# Calculation results for crystals of space group Cmc2_1, Poisson's ratio and mean nearest-neighbour distance

Calculations with PBE in the unnamed plane-wave code gave the Poisson's ratio and mean nearest-neighbour distance of 10 crystals of space group Cmc2_1. These values are collected in the table.

```
crystal   Poisson's ratio  mean nearest-neighbour distance (Å)
ScIn2N3             0.330                                 2.14
Al2InN3             0.262                                 1.95
B3P2N               0.136                                 1.72
Si2Ge3Sn            0.212                                 2.46
AlIn2N3             0.294                                 2.04
Ge2N2O              0.203                                 1.81
Si2N2O              0.211                                 1.68
B3PN2               0.139                                 1.66
In3BN4              0.305                                 1.87
Ag2CS3              0.346                                 1.98
```

In most pairs of crystals, the one with the larger mean nearest-neighbour distance also has the higher Poisson's ratio. Check Si2Ge3Sn and In3BN4 for yourself. Si2Ge3Sn has the larger mean nearest-neighbour distance (2.46 Å, against 1.87 Å for In3BN4), yet its Poisson's ratio (0.212) is lower than that of In3BN4 (0.305). Si2Ge3Sn has the largest mean nearest-neighbour distance in the table, at 2.46 Å. B3PN2 has the smallest, at 1.66 Å.